All values in the following table come from r2SCAN calculations in the unnamed code and give the density of states near the Fermi level and distance to the site's neighbours of 12 point defects in crystals that contain lutetium.

| crystal | crystal structure | defect | DOS within 0.4 eV of the Fermi level (states/eV per atom) | mean distance to neighbours (Å) |
|---|---|---|---|---|
| LuGa5Co | P4/mmm | Sn-doped, cell of 28 atoms | 0.30 | 2.57 |
| LuCu5 | F-43m | Fe-doped, cell of 24 atoms | 0.62 | 2.89 |
| Lu2Ga8Co | P4/mmm | 6.25% Al | 0.30 | 2.46 |
| Lu8Te | P-62m | W-doped, cell of 27 atoms | 0.85 | 3.42 |
| LuRuB4 | Pbam | 6.25% C | 0.21 | 1.74 |
| LuInAu2 | Heusler | Zn-doped, cell of 32 atoms | 0.32 | 2.98 |
| LuOs3B2 | P6/mmm | Pt-doped, cell of 36 atoms | 0.52 | 2.23 |
| LuCu2O4 | I4_1/a | Cd-doped, cell of 28 atoms | 0.13 | 2.18 |
| LuInPd | P-62m | 11.1% Sn | 0.50 | 2.77 |
| LuAl7Au3 | R-3c | Li-doped, cell of 44 atoms | 0.18 | 2.57 |
| LuS | rock salt | Zr-doped, cell of 32 atoms | 0.39 | 2.68 |
| LuH2 | fluorite | Ta-doped, cell of 24 atoms | 0.19 | 1.98 |

The distance to the site's neighbours ranges from 1.74 Å for LuRuB4 with 6.25% C up to 3.42 Å for W-doped Lu8Te. Sorting the table by distance to the site's neighbours shows the density of states near the Fermi level mostly rising with it, so crystals with a larger distance to the site's neighbours usually have a higher density of states near the Fermi level. The tendency does not hold for Zn-doped LuInAu2 and Pt-doped LuOs3B2. Although the distance to the site's neighbours of Zn-doped LuInAu2 is larger (2.98 Å against 2.23 Å), its density of states near the Fermi level is lower than that of Pt-doped LuOs3B2 (0.32 states/eV per atom against 0.52 states/eV per atom). A further exception is found in Cd-doped LuCu2O4 and LuRuB4 with 6.25% C, where Cd-doped LuCu2O4 has the larger distance to the site's neighbours of the two (2.18 Å versus 1.74 Å) while its density of states near the Fermi level (0.13 states/eV per atom) is lower than that of LuRuB4 with 6.25% C (0.21 states/eV per atom).